## Sheets that contain tellurium: calculated band gap and mean nearest-neighbour distance

The table below gives band gap and mean nearest-neighbour distance for 14 sheets that contain tellurium. All values were obtained from PBE calculations carried out in the unnamed plane-wave code.

| crystal | band gap (eV) | mean nearest-neighbour distance (Å) |
|---|---|---|
| In2SnTe4 | 0.00 | 3.002 |
| Bi2Sb2Te3S3 | 0.67 | 2.828 |
| GeSnTe2 | 0.88 | 2.824 |
| In2TeSe | 1.15 | 2.779 |
| HfSn2Te4SeS | 0.00 | 2.751 |
| In4Te3Se2S | 0.32 | 2.700 |
| GeSnTeSe | 0.91 | 2.698 |
| HfSn2Te2SeS3 | 0.00 | 2.665 |
| SnTeS | 0.00 | 2.590 |
| TiSnTe2S2 | 0.00 | 2.579 |
| Al2TeSe | 1.70 | 2.571 |
| Ti2Sn2Te3SeS4 | 0.00 | 2.563 |
| Ga2TeSe | 1.23 | 2.536 |
| Ga2TeS | 0.91 | 2.498 |

- Sorting the crystals by mean nearest-neighbour distance does not bring any clear order into their band gaps.
- The values of the mean nearest-neighbour distance span a range between Ga2TeS, at 2.498 Å, and In2SnTe4, at 3.002 Å.
- With almost equal mean nearest-neighbour distances (2.579 Å for TiSnTe2S2, 2.571 Å for Al2TeSe), the two crystals still differ distinctly in band gap: 0.00 eV against 1.70 eV.